# Computed surface energy and work function for films with (111) faces

Using PBE as implemented in GPAW 26.7.0, we obtain the surface energy and work function of 13 films with (111) faces, shown in the table.

| crystal | crystal structure | film | surface energy (J/m²) | work function (eV) |
|---|---|---|---|---|
| AlCu3(111) | Cu3Au type | 6.4 Å | 1.262 | 4.8 |
| LiZn(111) | Fd-3m | 17.8 Å | 0.682 | 2.8 |
| Co(111) | fcc | 10.1 Å | 2.119 | 5.0 |
| Ag(111) | fcc | 21.5 Å | 0.769 | 4.4 |
| Al3Ag(111) | Cu3Au type | 18.8 Å | 0.591 | 4.1 |
| Ag3Pd(111) | Cu3Au type | 7.1 Å | 0.845 | 4.6 |
| Pt(111) | fcc | 9.2 Å | 1.451 | 5.7 |
| K(111) | bcc | 21.2 Å | 0.143 | 2.2 |
| Ru(111) | fcc | 15.4 Å | 2.317 | 4.9 |
| VAg3(111) | Cu3Au type | 9.5 Å | 0.952 | 4.3 |
| TaCo3(111) | Cu3Au type | 4.2 Å | 2.647 | 4.7 |
| Pd(111) | fcc | 6.8 Å | 1.342 | 5.2 |
| ZnAl3(111) | Cu3Au type | 13.9 Å | 0.730 | 4.1 |

Of all crystals listed, Pt(111) shows the largest work function, at 5.7 eV, while K(111) shows the smallest, at 2.2 eV. The data show a broad trend in which the work function is larger where the surface energy is higher. The tendency does not hold for TaCo3(111) and Pd(111). With a surface energy of 2.647 J/m², TaCo3(111) exceeds Pd(111) (1.342 J/m²) in this respect, but its work function of 4.7 eV is smaller than that of Pd(111), which is 5.2 eV. Ru(111) also departs from the trend. It has the higher surface energy (2.317 J/m² against 1.451 J/m² for Pt(111)), yet its work function is smaller (4.9 eV against 5.7 eV).